## Formation energy, minimum optical phonon frequency and Young's modulus calculated for crystals of space group Pmmm

The values in the table were obtained from PET-OMat-S calculations in UPET 0.3.1 and cover the formation energy, minimum optical phonon frequency and Young's modulus of 20 crystals of space group Pmmm.

| crystal | formation energy (eV/atom) | min. optical phonon at Γ (cm⁻¹) | Young's modulus (GPa) |
|---|---|---|---|
| CdSnS2 | -0.4541 | -51.8 | 63.23 |
| Al4NiCu2Pt | -0.5087 | 83.2 | 119.52 |
| HgPt10Si2Pb | -0.3355 | 46.3 | 129.89 |
| Mn2Al4GaNi | -0.2599 | 85.6 | 134.52 |
| AlAgPtRh | -0.4030 | 77.8 | 134.54 |
| Cu5Pt | -0.0638 | 67.4 | 135.07 |
| Fe7Co | 0.0925 | 70.6 | 136.91 |
| TaCoRuMo | -0.0535 | 69.2 | 195.04 |
| AlCoNiIr | -0.3453 | 131.0 | 198.77 |
| TaRu2W | -0.0588 | 62.8 | 205.49 |
| Al2Ni3Pt3 | -0.6228 | 77.6 | 213.08 |
| Fe2PdRu | 0.1056 | 104.5 | 214.00 |
| Mn2FeNi12Pd | -0.0729 | 133.1 | 222.38 |
| Fe2Ni2Pt3Ir | -0.1569 | 79.9 | 238.25 |
| Fe3CoNi8 | -0.0798 | 113.6 | 240.80 |
| MnFeCo2 | 0.0393 | 166.2 | 248.35 |
| CoNiW2 | 0.0583 | 73.5 | 258.23 |
| ErTiC4 | 0.1208 | 83.7 | 275.93 |
| NiPtIr2 | 0.0663 | 93.1 | 322.78 |
| Re7W | 0.1039 | 44.4 | 365.66 |

The Young's modulus and the formation energy mostly rose together: crystals with a higher Young's modulus generally showed a higher formation energy. Comparing Fe3CoNi8 with Fe7Co went against the tendency: the Young's modulus of Fe3CoNi8 was higher (240.80 GPa against 136.91 GPa), yet its formation energy was lower (-0.0798 eV/atom against 0.0925 eV/atom). Among the crystals in the table, 3 contain tungsten. Their mean Young's modulus came to 276.46 GPa, while the remaining crystals averaged 189.59 GPa. Re7W gave the highest Young's modulus of all the crystals listed (365.66 GPa), and CdSnS2 gave the lowest Young's modulus (63.23 GPa). Negative entries in the phonon table stood for imaginary frequencies, and where they appeared, the structure was judged not to be stable in this form. These calculations did not show whether all of these crystals can be made, and some of them exist only on paper.